### Formation energy, volume per atom and density of crystals of space group P6/mmm

This table gives calculated formation energy, volume per atom and density for 12 crystals of space group P6/mmm. The method is LDA, and the calculations were done in GPAW 26.7.0. The mean atomic mass is not a calculated result. It follows from the chemical formula.

| crystal | mean atomic mass (u) | formation energy (eV/atom) | volume per atom (Å³) | density (g/cm³) |
|---|---|---|---|---|
| LiC12 | 11.62 | -0.024 | 8.3 | 2.3 |
| MoB2 | 39.19 | -0.347 | 8.4 | 7.7 |
| TiNbB4 | 30.67 | -0.986 | 8.5 | 6.0 |
| NaC12 | 12.86 | 0.001 | 9.2 | 2.3 |
| ScB2 | 22.19 | -0.922 | 9.6 | 3.9 |
| LuYCo6B4 | 55.06 | -0.622 | 10.2 | 9.0 |
| ZrCo6Ge6 | 67.74 | -0.456 | 12.5 | 9.0 |
| LaRu3Si2 | 83.05 | -0.619 | 16.0 | 8.6 |
| Nb4Al3 | 64.65 | -0.266 | 16.1 | 6.7 |
| NiSn | 88.70 | -0.292 | 16.2 | 9.1 |
| LaZn5 | 77.63 | -0.310 | 16.7 | 7.7 |
| LaGa2 | 92.79 | -0.713 | 22.6 | 6.8 |

Where the mean atomic mass is higher, the volume per atom is mostly larger too. MoB2 and NaC12 go against this. Although MoB2 has the higher mean atomic mass of the two (39.19 u and 12.86 u), its volume per atom of 8.4 Å³ is smaller than the 9.2 Å³ of NaC12.